Calculations with G0W0@PBE in VASP give the minimum direct gaps for the 15 crystals that contain sulfur in the table below. The atomic positions and cell shapes come from an earlier relaxation with PBE. Note the difference in origin: the mean atomic mass follows from the formula, while the other values were calculated.

```json
[
  {"crystal": "GeSnS2 (Cm)", "mean atomic mass (u)": 63.86, "minimum direct gap (eV)": 0.3},
  {"crystal": "ZnCdHgS3 (P3m1)", "mean atomic mass (u)": 79.09, "minimum direct gap (eV)": 0.9},
  {"crystal": "Hf3TiS8 (P-4m2)", "mean atomic mass (u)": 69.98, "minimum direct gap (eV)": 1.1},
  {"crystal": "MgHgS2 (P3m1)", "mean atomic mass (u)": 72.25, "minimum direct gap (eV)": 1.4},
  {"crystal": "Zr3HfS8 (P-4m2)", "mean atomic mass (u)": 59.05, "minimum direct gap (eV)": 1.5},
  {"crystal": "Ga2CS (R3m)", "mean atomic mass (u)": 45.88, "minimum direct gap (eV)": 1.9},
  {"crystal": "BeCdSeS (P3m1)", "mean atomic mass (u)": 58.11, "minimum direct gap (eV)": 1.9},
  {"crystal": "LiBS2 (R3m)", "mean atomic mass (u)": 20.47, "minimum direct gap (eV)": 2.3},
  {"crystal": "CsLiSO (P3m1)", "mean atomic mass (u)": 46.98, "minimum direct gap (eV)": 2.5},
  {"crystal": "Ca2ZrHfS6 (R3)", "mean atomic mass (u)": 54.22, "minimum direct gap (eV)": 2.7},
  {"crystal": "KLiSO (P3m1)", "mean atomic mass (u)": 23.52, "minimum direct gap (eV)": 2.7},
  {"crystal": "RbLiSO (P3m1)", "mean atomic mass (u)": 35.12, "minimum direct gap (eV)": 2.8},
  {"crystal": "Mg4Se3S (Pm-3m)", "mean atomic mass (u)": 45.77, "minimum direct gap (eV)": 3.0},
  {"crystal": "Al3GaS6 (R3)", "mean atomic mass (u)": 34.30, "minimum direct gap (eV)": 3.1},
  {"crystal": "ZnS (zinc blende)", "mean atomic mass (u)": 48.72, "minimum direct gap (eV)": 3.1}
]
```

As a rule of thumb, a larger minimum direct gap goes with a lower mean atomic mass in this table, with some exceptions. ZnS and LiBS2 go against the tendency. Although the minimum direct gap of ZnS is larger (3.1 eV versus 2.3 eV), its mean atomic mass is higher than that of LiBS2 (48.72 u versus 20.47 u). Along KLiSO 2.7 eV, RbLiSO 2.8 eV, CsLiSO 2.5 eV, where a single element moves down its group, the minimum direct gap changes direction on the way.